Using the unnamed code and r2SCAN+rVV10, the formation energy, maximum zone-centre phonon frequency without LO shift and minimum direct gap were calculated for 11 crystals of space group P-6m2, as listed in the table below. The column for the mean atomic mass is taken from the formula rather than from the calculations.

| crystal | formation energy (eV/atom) | mean atomic mass (u) | max. phonon at Γ, no LO shift (cm⁻¹) | minimum direct gap (eV) |
|---|---|---|---|---|
| WMoTe4 | −0.195 | 131.7 | 292 | 1.0 |
| RbPb2AsBr2 | −1.039 | 122.4 | 150 | 0.4 |
| MoTe2 | −0.294 | 117.0 | 294 | 1.1 |
| ScPbPBr2 | −0.852 | 88.6 | 394 | 1.3 |
| MoSe2 | −0.746 | 84.6 | 355 | 1.5 |
| WMoSe2S2 | −0.861 | 83.6 | 429 | 1.2 |
| GaInSeS | −0.683 | 73.9 | 326 | 1.2 |
| InS | −0.751 | 73.4 | 296 | 1.2 |
| ScAlIn2O6 | −2.698 | 39.8 | 765 | 3.1 |
| Y2ScAlO6 | −3.739 | 34.6 | 853 | 3.6 |
| Sc5AlN6 | −1.973 | 28.0 | 795 | 1.8 |

A higher maximum zone-centre phonon frequency without LO shift tends to come with a lower formation energy in this table. MoSe2 and RbPb2AsBr2 go against this: MoSe2 has a maximum zone-centre phonon frequency without LO shift of 355 cm⁻¹ and RbPb2AsBr2 one of 150 cm⁻¹, but the formation energy is −0.746 eV/atom for MoSe2 and −1.039 eV/atom for RbPb2AsBr2, so that of MoSe2 is higher.